For 10 crystals of three elements, the formation energy, maximum zone-centre phonon frequency without LO shift, volume per atom and minimum optical phonon frequency given below were obtained from PET-MAD-S 1.6 calculations carried out in UPET.

```
crystal,structure,formation energy (eV/atom),"max. phonon at Γ, no LO shift (cm⁻¹)",volume per atom (Å³),min. optical phonon at Γ (cm⁻¹)
SnPb2S3,Immm,-0.6089,207.43,26.13,-122.82
Zr2MoN,P6_3/mmc,-0.7560,470.48,16.07,-66.39
ZnCuAu,Imma,0.0208,328.77,15.52,-60.84
GaHgTe2,I4/mcm,-0.1681,221.67,28.64,-27.56
GaCuS2,P3m1,-0.6302,398.49,18.84,67.08
W3Si5Ge,Imm2,-0.2232,450.00,13.61,132.46
TaVAl6,P4/mmm,-0.3510,384.06,15.02,135.57
Sc3TiN4,Pm-3m,-2.1473,545.63,10.79,178.33
InBN2,P3m1,0.0415,1157.74,10.55,183.90
TiVSi4,F222,-0.4828,461.03,13.11,196.67
```

Maximum zone-centre phonon frequency without LO shift and formation energy do not appear to be related in any clear way here. With 0.0415 eV/atom, InBN2 has the highest formation energy of all entries, whereas the formation energy of Sc3TiN4, −2.1473 eV/atom, is the lowest.

By the convention used in the table, an imaginary phonon frequency appears as a negative number. A structure with such a frequency is not stable in the form considered.